### Crystals of space group Cmcm: maximum zone-centre phonon frequency without LO shift and mean nearest-neighbour distance

This table gives the maximum zone-centre phonon frequency without LO shift and mean nearest-neighbour distance of 14 crystals of space group Cmcm. The figures were calculated, using PET-OMat-S within UPET 0.3.1.

| crystal | max. phonon at Γ, no LO shift (cm⁻¹) | mean nearest-neighbour distance (Å) |
|---|---|---|
| MnHO2 | 1628.41 | 1.5843 |
| Na2MoO4 | 836.26 | 1.9374 |
| NbV2C | 533.40 | 2.2537 |
| Ni3SiGe | 401.35 | 2.3340 |
| Co6Rh | 323.70 | 2.3561 |
| MnFe2Co | 304.30 | 2.4109 |
| LiZrCuS3 | 336.24 | 2.4113 |
| BaCu2S3 | 307.32 | 2.4465 |
| CaSi6 | 442.35 | 2.4888 |
| FeNi6Pt | 271.60 | 2.4995 |
| LuCrGe2 | 333.57 | 2.5373 |
| BaSi | 333.89 | 2.9596 |
| CsAu2I3 | 145.85 | 3.0250 |
| Na9Pb4 | 165.81 | 3.2590 |

The maximum zone-centre phonon frequency without LO shift and the mean nearest-neighbour distance tend to move in opposite directions: a higher maximum zone-centre phonon frequency without LO shift mostly goes with a smaller mean nearest-neighbour distance. One case running against this is CaSi6, whose maximum zone-centre phonon frequency without LO shift (442.35 cm⁻¹) exceeds that of Co6Rh (323.70 cm⁻¹) while its mean nearest-neighbour distance (2.4888 Å) is larger than that of Co6Rh (2.3561 Å). Compare also BaSi with MnFe2Co. Of the two, BaSi has the higher maximum zone-centre phonon frequency without LO shift, 333.89 cm⁻¹ as opposed to 304.30 cm⁻¹, and yet the larger mean nearest-neighbour distance, 2.9596 Å as opposed to 2.4109 Å. The mean nearest-neighbour distance ranges from 1.5843 Å for MnHO2 up to 3.2590 Å for Na9Pb4.